This log entry collects the outward shift of the neighbours and maximum shift of a host atom of 12 barium vacancies, calculated at the r2SCAN level in VASP.

| crystal | crystal structure | defect | mean outward shift of neighbours (Å) | max. shift of a host atom (Å) |
|---|---|---|---|---|
| Ba2LiOsO6 | Fm-3m | Ba vacancy, cell of 39 atoms | 0.042 | 0.1 |
| Ba3MgNb2O9 | P-3m1 | Ba vacancy (site 1 of 2), cell of 29 atoms | 0.022 | 0.1 |
| BaAl4 | I4/mmm | Ba vacancy, cell of 44 atoms | −0.045 | 0.1 |
| Ba2ZrTiO6 | Fm-3m | Ba vacancy, cell of 39 atoms | 0.072 | 0.1 |
| BaTiO3 | Amm2 | Ba vacancy, −2.4% biaxial strain in the (001) plane, cell of 29 atoms | 0.032 | 0.1 |
| BaZrO3 | cubic perovskite | Ba vacancy, cell of 39 atoms | 0.116 | 0.1 |
| BaRh2 | cubic Laves | Ba vacancy, cell of 23 atoms | −0.148 | 0.2 |
| BaFe2As2 | I4/mmm | Ba vacancy, cell of 24 atoms | −0.026 | 0.2 |
| Ba3CaRu2O9 | P6_3/mmc | Ba vacancy (site 1 of 2), cell of 29 atoms | 0.035 | 0.2 |
| Ba2CaWO6 | I4/m | Ba vacancy, cell of 29 atoms | 0.101 | 0.3 |
| Ba2BiSbCl2O4 | Amm2 | Ba vacancy (site 1 of 2), cell of 29 atoms | 0.165 | 0.9 |
| BaBr2 | Pnma | Ba vacancy, cell of 23 atoms | −0.098 | 1.8 |

At the top of the range sits the Ba vacancy in Ba2BiSbCl2O4, with an outward shift of the neighbours of 0.165 Å. The Ba vacancy in BaRh2 is at the bottom with −0.148 Å. Plotted against each other, maximum shift of a host atom and outward shift of the neighbours scatter without a clear trend in this set.